**Computed effective electron masses for crystals of space group F-43m**

Calculations with PBEsol in GPAW have now been completed for 15 crystals of space group F-43m, and the table presents the resulting effective electron masses. The geometries were not relaxed in the present calculations. They had been relaxed earlier with PBE. The mean atomic mass is included for reference. It is obtained from the formula and does not depend on the calculations.

| crystal | mean atomic mass (u) | electron mass (mₑ) |
|---|---|---|
| MgZnIn4O8 | 48 | 0.195 |
| MgGa4CdO8 | 39 | 0.223 |
| MgZnGa4O8 | 35 | 0.239 |
| KNaNbSbO6 | 37 | 0.346 |
| SnSiO4 | 35 | 0.472 |
| SiGeO4 | 27 | 0.474 |
| ZnSO4 | 27 | 0.505 |
| MgSc4ZnO8 | 28 | 0.532 |
| BaCaYTaO6 | 54 | 0.588 |
| SiCO4 | 17 | 0.624 |
| BaSrHfTiO6 | 55 | 0.628 |
| HfSiO4 | 45 | 0.648 |
| ZrSiO4 | 31 | 0.672 |
| BaCaYPO6 | 39 | 0.914 |
| TiSiO4 | 23 | 3.717 |

Among all entries, the effective electron mass is largest for TiSiO4, with 3.717 mₑ, and smallest for MgZnIn4O8, with 0.195 mₑ. A comparison of effective electron mass and mean atomic mass across the table reveals no clear trend. The effective electron mass decreases steadily along the series TiSiO4 3.717 mₑ, ZrSiO4 0.672 mₑ, HfSiO4 0.648 mₑ, in which one element is replaced by the next heavier member of its group.